## Calculated minimum direct gap, formation energy, density and mean nearest-neighbour distance for crystals of space group Immm

Here are 7 crystals of space group Immm. The minimum direct gap, formation energy, density and mean nearest-neighbour distance in each row come from RPBE calculations run in SIESTA.

```
crystal     minimum direct gap (eV)  formation energy (eV/atom)  density (g/cm³)  mean nearest-neighbour distance (Å)
La3Sn2N3O4                    1.264                     -1.5484              6.8                                2.248
La3Si2N3O4                    1.438                     -2.0848              6.5                                2.126
HfSi2SnO8                     1.824                     -2.2618              6.3                                1.873
HfSi2GeO8                     1.741                     -2.2800              6.1                                1.858
La3Ti2N3O4                    1.082                     -2.4809              6.2                                2.176
HfTiSi2O8                     1.338                     -2.7094              5.6                                1.865
ZrHfSi2O8                     1.515                     -2.7359              5.9                                1.878
```

Crystals with a higher formation energy mostly have a higher density too. HfSi2GeO8 and La3Ti2N3O4 go against this. HfSi2GeO8 has the higher formation energy, -2.2800 eV/atom to -2.4809 eV/atom, while its density of 6.1 g/cm³ is lower than the 6.2 g/cm³ of La3Ti2N3O4.

The density ranges from 5.6 g/cm³ for HfTiSi2O8 up to 6.8 g/cm³ for La3Sn2N3O4. Mean density: 6.5 g/cm³ for the 3 crystals that contain lanthanum, 6.0 g/cm³ for all others. A calculation of this kind does not settle whether each crystal can be made. Several may exist only on paper.